Table of mean nearest-neighbour distance and surface energy for films with (110) faces that contain platinum

The table lists mean nearest-neighbour distance and surface energy for 15 films with (110) faces that contain platinum. All values were calculated with MACE-MPA-0 in MACE.

| crystal | crystal structure | film | mean nearest-neighbour distance (Å) | surface energy (J/m²) |
|---|---|---|---|---|
| CdPtPb(110) | half-Heusler | 11.5 Å | 2.826 | 0.5 |
| AlPt(110) | P4/mmm | 4.5 Å | 2.634 | 1.0 |
| Al2NiPt(110) | Pmmm | 8.5 Å | 2.508 | 1.2 |
| Cu2Pt(110) | Immm | 10.9 Å | 2.628 | 1.3 |
| Sc2PtIr(110) | P4/mmm | 6.8 Å | 2.753 | 1.3 |
| ZnPt(110) | P4/mmm | 12.2 Å | 2.663 | 1.5 |
| Al5NiPt2Ru2(110) | P4mm | 8.7 Å | 2.534 | 1.6 |
| FeNi2Pt(110) | Imma | 4.2 Å | 2.477 | 1.7 |
| FeNiPt2(110) | Pmmm | 6.5 Å | 2.613 | 1.7 |
| VNiPt(110) | Pmmm | 4.3 Å | 2.430 | 1.7 |
| CoNiPt2(110) | Pmmm | 6.5 Å | 2.611 | 1.7 |
| PdPt(110) | P4/mmm | 9.7 Å | 2.752 | 1.9 |
| Pt(110) | fcc | 4.2 Å | 2.687 | 2.0 |
| FeCo2Pt3(110) | P4/mmm | 3.8 Å | 2.501 | 2.0 |
| FePt(110) | P4/mmm | 9.5 Å | 2.668 | 2.0 |

At 2.826 Å, CdPtPb(110) has the largest mean nearest-neighbour distance in the table. At the other end stands VNiPt(110), with 2.430 Å. Sorting the table by the mean nearest-neighbour distance does not bring the surface energies into any clear order. For Al2NiPt(110) the mean nearest-neighbour distance is 2.508 Å, close to the 2.501 Å of FeCo2Pt3(110). The surface energy of Al2NiPt(110), 1.2 J/m², differs clearly from the 2.0 J/m² of FeCo2Pt3(110).